**The Fermi velocity and density of states near the Fermi level of crystals of two elements from calculations**

In this section we compare 9 crystals of two elements. With LDA (VWN) in FLEUR, we calculate their Fermi velocity and density of states near the Fermi level, which the table lists. The crystal structures come from an earlier relaxation with PBEsol.

```
crystal,structure,mean Fermi velocity (×10⁵ m/s),DOS within 0.2 eV of the Fermi level (states/eV per atom)
ZnPd,P4/mmm,10.9,0.21
Al2Pt,antifluorite,10.0,0.39
RhAs,NiAs type,5.9,0.59
CuW,R-3m,5.7,0.62
LaTe,rock salt,6.3,0.70
NbAg,R-3m,5.6,0.86
SrMg,CsCl type,4.6,0.86
CoAg,WC type,2.7,1.32
PtRh,R-3m,4.4,1.68
```

Most crystals follow one pattern here: the higher the density of states near the Fermi level, the lower the Fermi velocity. Compared with RhAs, LaTe goes against the trend. It has a higher density of states near the Fermi level, 0.70 states/eV per atom instead of 0.59 states/eV per atom, and still its Fermi velocity of 6.3 ×10⁵ m/s is higher than the 5.9 ×10⁵ m/s of RhAs. The density of states near the Fermi level ranges from 0.21 states/eV per atom for ZnPd up to 1.68 states/eV per atom for PtRh.